## Crystals that contain nitrogen: bulk modulus and mean nearest-neighbour distance

Calculations with SevenNet-0 in SevenNet 0.13.0 gave the bulk modulus and mean nearest-neighbour distance of 12 crystals that contain nitrogen, which are collected in this table.

| crystal | structure | bulk modulus (GPa) | mean nearest-neighbour distance (Å) |
|---|---|---|---|
| Mg3GaN | Pm-3m | 55.64 | 2.3527 |
| AlGaIn6N8 | Cm | 131.04 | 2.0533 |
| AlGa2In3N6 | Cm | 150.17 | 2.0190 |
| Hf2SN2 | P-3m1 | 160.10 | 2.2551 |
| Hf2CN4 | P-3m1 | 160.13 | 1.7188 |
| Sc6InN7 | R-3m | 174.32 | 2.2559 |
| ScAl2N3 | I-4m2 | 185.65 | 1.9517 |
| AlN | zinc blende | 201.60 | 1.9053 |
| ZrVCN | R3m | 238.95 | 2.1474 |
| ZrHf3N4 | P-6m2 | 266.48 | 2.2716 |
| Zr3Ti2NbN6 | C2/m | 275.39 | 2.1864 |
| Ta2NbN3 | P-6 | 292.09 | 2.0932 |

In this set of crystals, the bulk modulus gave no clear indication of the mean nearest-neighbour distance. For Hf2SN2 the bulk modulus was 160.10 GPa and the mean nearest-neighbour distance 2.2551 Å. For Hf2CN4 the bulk modulus was almost the same, 160.13 GPa, while the mean nearest-neighbour distance was clearly different, 1.7188 Å.